### Computed density of states near the Fermi level, formation energy and volume per atom for a set of crystals that contain indium

Using MS-PBEl as implemented in VASP, we computed the density of states near the Fermi level, formation energy and volume per atom of 11 crystals that contain indium, and the table shows them side by side.

```
crystal,structure,DOS within 0.2 eV of the Fermi level (states/eV per atom),formation energy (eV/atom),volume per atom (Å³)
InNi3,I4/mmm,1.502,-0.0170,12.6
V2In,I4/mmm,0.678,-0.0059,15.9
In2Ni6C,Fm-3m,0.653,-0.0730,11.8
In3Ir2,P-3m1,0.588,-0.1028,19.3
In4CoPd,P4/mmm,0.566,-0.1646,20.6
In4NiPd,P4/mmm,0.445,-0.2984,20.7
In3Au2,P-3m1,0.360,-0.2172,22.9
In4AuPd,P4/mmm,0.321,-0.3807,22.6
InAg3,I4/mmm,0.286,-0.0723,18.2
InAu3,Pmm2,0.276,-0.1194,18.3
InWO4,Cmmm,0.199,-1.6424,12.3
```

The highest formation energy in the table belongs to V2In, at -0.0059 eV/atom, and the lowest formation energy to InWO4, at -1.6424 eV/atom. In most rows, density of states near the Fermi level and formation energy move together: a higher density of states near the Fermi level usually comes with a higher formation energy. The rule does not hold for every pair. In4CoPd has a higher density of states near the Fermi level than InAg3 (0.566 states/eV per atom against 0.286 states/eV per atom), yet a lower formation energy (-0.1646 eV/atom against -0.0723 eV/atom).